Overview of mean nearest-neighbour distance and band gap in sheets that contain aluminium

This page collects the mean nearest-neighbour distance and band gap of 12 sheets that contain aluminium, as calculated with r2SCAN in the unnamed code.

| crystal | mean nearest-neighbour distance (Å) | band gap (eV) |
|---|---|---|
| Al2Cl5F | 2.1441 | 6.229 |
| AlF3 | 1.8148 | 9.790 |
| Al3Ga2InTe6 | 2.6081 | 2.067 |
| AlGaSeS | 2.3726 | 2.505 |
| AlGa7Te2Se2S4 | 2.3904 | 2.015 |
| AlPd5I2 | 2.6938 | 0.000 |
| Al2GaIn3Se6 | 2.5468 | 2.231 |
| AlGaTeSe | 2.5158 | 2.172 |
| AlIn5Te6 | 2.7662 | 1.917 |
| Al6TeSe3S2 | 2.4165 | 2.280 |
| AlGaIn2Se4 | 2.5497 | 1.840 |
| AlGa5Se3S3 | 2.3873 | 2.607 |

Of all the entries, AlF3 comes out with the largest band gap (9.790 eV) and AlPd5I2 with the smallest band gap (0.000 eV). On the whole, crystals with a larger band gap have a smaller mean nearest-neighbour distance, though the trend is not strict. Comparing Al2GaIn3Se6 and AlGa7Te2Se2S4 shows an exception. The band gap is larger for Al2GaIn3Se6 (2.231 eV) than for AlGa7Te2Se2S4 (2.015 eV). The mean nearest-neighbour distance, however, is larger for Al2GaIn3Se6 (2.5468 Å) than for AlGa7Te2Se2S4 (2.3904 Å).